## Poisson's ratio, bulk modulus and lattice thermal conductivity at 300 K of crystals that contain barium from calculation

We calculated the Poisson's ratio, bulk modulus and lattice thermal conductivity at 300 K of 6 crystals that contain barium with PET-MAD-S 1.6, using UPET, and collect the results in the table below. The mean atomic mass is determined by the composition and is therefore not an outcome of the calculations.

```
crystal             mean atomic mass (u)  Poisson's ratio  bulk modulus (GPa)  lattice thermal conductivity at 300 K (W/(m K))
Ba2ZrTiO6 (Fm-3m)                   51.0           0.2339              161.29                                                6
Ba3TiSn2O9 (P-3m1)                  56.1           0.2256              159.76                                                7
Ba3ZrSn2O9 (P-3m1)                  59.0           0.2287              154.72                                                8
Ba2AuClO2 (R-3m)                    89.8           0.3622               43.54                                                3
BaCa2Sb2 (P-3m1)                    92.2           0.2425               30.68                                                3
Ba3SeS2 (P-3m1)                     92.5           0.2452               43.11                                                4
```

In general, the Poisson's ratio decreases as the lattice thermal conductivity at 300 K increases, so that a higher lattice thermal conductivity at 300 K mostly goes with a lower Poisson's ratio. Comparing Ba3ZrSn2O9 and Ba3TiSn2O9 shows a deviation from this behaviour, since Ba3ZrSn2O9 combines a higher lattice thermal conductivity at 300 K (8 W/(m K) against 7 W/(m K)) with a Poisson's ratio that is higher (0.2287 against 0.2256).